# Calculated maximum atomic spin moments for crystals that contain arsenic

I calculated the maximum atomic spin moments of 6 crystals that contain arsenic with PBE in FLEUR, and the table below lists the results. Before these calculations I relaxed the structures with LDA. The mean atomic mass is not a result of the calculations. It follows directly from the formula.

| crystal | structure | mean atomic mass (u) | max. spin moment of an atom (μB) |
|---|---|---|---|
| ErAs | rock salt | 121.1 | 2.643 |
| DyAs | rock salt | 118.7 | 4.853 |
| Fe2As | P4/nmm | 62.2 | 1.922 |
| TbAs | rock salt | 116.9 | 5.949 |
| Mn2As | P4/nmm | 61.6 | 2.352 |
| Cr2As | P4/nmm | 59.6 | 1.232 |

As a rule, a larger maximum atomic spin moment goes with a higher mean atomic mass in this table. An exception I find is TbAs, whose maximum atomic spin moment (5.949 μB) is larger than that of ErAs (2.643 μB) while its mean atomic mass (116.9 u) is lower than that of ErAs (121.1 u).